**Computed mean nearest-neighbour distance, formation energy and density of crystals that contain indium**

We calculated the mean nearest-neighbour distance, formation energy and density of 15 crystals that contain indium with PET-OMat-S, using UPET, and the results are collected in the table. The mean atomic mass in the table is taken from the formula rather than from the calculations.

| crystal | structure | mean nearest-neighbour distance (Å) | mean atomic mass (u) | formation energy (eV/atom) | density (g/cm³) |
|---|---|---|---|---|---|
| In2B | Pnnm | 2.436 | 80.1 | 0.61 | 6.82 |
| In3BBiAs3 | Amm2 | 2.510 | 98.6 | 0.20 | 6.60 |
| In2Au2Bi | P3m1 | 2.872 | 166.5 | -0.12 | 10.70 |
| In4SbAs3 | Pc | 2.700 | 100.7 | -0.19 | 5.34 |
| ZrMnInAu | P4mm | 2.902 | 114.5 | -0.20 | 9.84 |
| GaIn2SbAs2 | Imm2 | 2.592 | 95.2 | -0.21 | 5.32 |
| ScCrInC | P-6m2 | 2.336 | 55.9 | -0.28 | 6.05 |
| Al2In3As5 | R3m | 2.556 | 77.3 | -0.31 | 4.74 |
| Al3Ga2InAsP5 | Cm | 2.407 | 47.1 | -0.45 | 3.53 |
| Al3InP4 | P-4m2 | 2.412 | 40.0 | -0.52 | 3.00 |
| Al5InP6 | Cm | 2.391 | 36.3 | -0.55 | 2.78 |
| In2CdS4 | Ama2 | 2.489 | 67.2 | -0.58 | 4.11 |
| La6In2CN | Fm-3m | 2.808 | 108.9 | -0.64 | 6.45 |
| NaInSe2 | R-3m | 2.868 | 73.9 | -0.80 | 4.92 |
| Sc2Al2InN5 | C2/m | 2.135 | 32.9 | -1.13 | 5.14 |

Of all the crystals listed, ZrMnInAu has the largest mean nearest-neighbour distance (2.902 Å) and Sc2Al2InN5 the smallest (2.135 Å). If we compare the mean atomic mass with the mean nearest-neighbour distance, we find that the two rise together for the most part. In3BBiAs3 does not fit this tendency: its mean atomic mass is higher than that of NaInSe2 (98.6 u against 73.9 u), yet its mean nearest-neighbour distance is smaller (2.510 Å against 2.868 Å).